This table covers 11 crystals of space group P4/mmm. For each of them it gives the volume per atom and Fermi velocity. The values come from PBEsol calculations run in VASP 6.6.1.

| crystal | volume per atom (Å³) | mean Fermi velocity (×10⁵ m/s) |
|---|---|---|
| In2TeS | 25.788 | 8.993 |
| Cd2AsH | 17.939 | 7.838 |
| VCoSi2 | 11.447 | 1.987 |
| TaCo2Cu | 11.930 | 4.199 |
| NiCu2Ag | 12.408 | 4.813 |
| AlBiN2 | 13.263 | 7.481 |
| NbSe2F | 24.934 | 5.693 |
| Co2RhRu | 11.821 | 3.623 |
| TiAgRu2 | 14.728 | 3.092 |
| ZnCo2Ni | 10.978 | 2.369 |
| NiRuSi2 | 11.664 | 4.779 |

The table shows a tendency. A larger volume per atom usually comes with a higher Fermi velocity. Compare TiAgRu2 with NiRuSi2. TiAgRu2 has the larger volume per atom of the two, 14.728 Å³ against 11.664 Å³. Its Fermi velocity is still lower, 3.092 ×10⁵ m/s against 4.779 ×10⁵ m/s. This pair is an exception. Split the table into the 4 crystals that contain cobalt and the others. The mean volume per atom is 11.544 Å³ in the first group. It is 17.246 Å³ in the second.